The table lists the ionisation energy and electron affinity of 7 single layers. All values were calculated with RPBE+D3(BJ) in PySCF. All structures had first been relaxed with PBE+D3(BJ).

| crystal | ionisation energy (eV) | electron affinity (eV) |
|---|---|---|
| ZnCl2 | 7.790 | 3.1 |
| SnS2 | 7.000 | 5.4 |
| InS | 6.458 | 4.5 |
| InTe | 5.410 | 3.7 |
| Sb2Se3 | 5.245 | 4.4 |
| BiSbTe3 | 5.057 | 4.2 |
| Sb2Te2Se | 4.867 | 4.1 |

Knowing the ionisation energy of a crystal here says little about its electron affinity. The 3 crystals that contain antimony have a mean ionisation energy of 5.056 eV. For the others, the mean is 6.665 eV. Of all crystals in the table, ZnCl2 has the highest ionisation energy, at 7.790 eV. The lowest ionisation energy belongs to Sb2Te2Se, at 4.867 eV.